The table lists density, mean nearest-neighbour distance and formation energy for 17 crystals that contain indium, calculated with PET-OMat-S in UPET. The mean atomic mass is derived from the formula alone.

```
crystal      structure  density (g/cm³)  mean nearest-neighbour distance (Å)  formation energy (eV/atom)  mean atomic mass (u)
InAgSeS            R3m              6.4                                2.755                       −0.34                    83
GaIn5SbAs4P         Pm              5.2                                2.622                       −0.19                    91
TmInAu2        Heusler             13.6                                2.998                       −0.70                   169
LuInCu2        Heusler              9.9                                2.830                       −0.32                   104
In2Ni3Cu2Ag       Pmm2              9.3                                2.613                        0.00                    80
AlIn2SbAs2        P3m1              4.9                                2.617                       −0.21                    88
GaInN2          Pmn2_1              6.4                                2.013                       −0.20                    53
InAlN2        I4_1/amd              6.5                                2.058                       −0.33                    42
InAuSeS            R3m              8.2                                2.750                       −0.19                   106
In3Cu2Sn          Amm2              7.6                                2.858                        0.07                    98
AlIn2Sb3        C222_1              5.0                                2.763                       −0.12                   104
La12Mg2InPb         P1              6.2                                3.408                       −0.16                   127
In4SbN3           P3m1              6.5                                2.276                        0.12                    78
GaIn4As2P3         R3m              4.8                                2.559                       −0.23                    77
AlIn3AsP3           Pm              4.4                                2.491                       −0.31                    67
InAg4Ge          P-6m2              8.9                                2.804                        0.07                   103
Ga5In2Sb5P2         Cm              5.1                                2.575                       −0.14                    89
```

Mean nearest-neighbour distance ranges from 2.013 Å for GaInN2 to 3.408 Å for La12Mg2InPb. A larger mean nearest-neighbour distance tends to go with a higher mean atomic mass. Compare In3Cu2Sn with InAuSeS. With 2.858 Å, In3Cu2Sn has the larger mean nearest-neighbour distance (against 2.750 Å), yet its mean atomic mass of 98 u is lower than the 106 u of InAuSeS.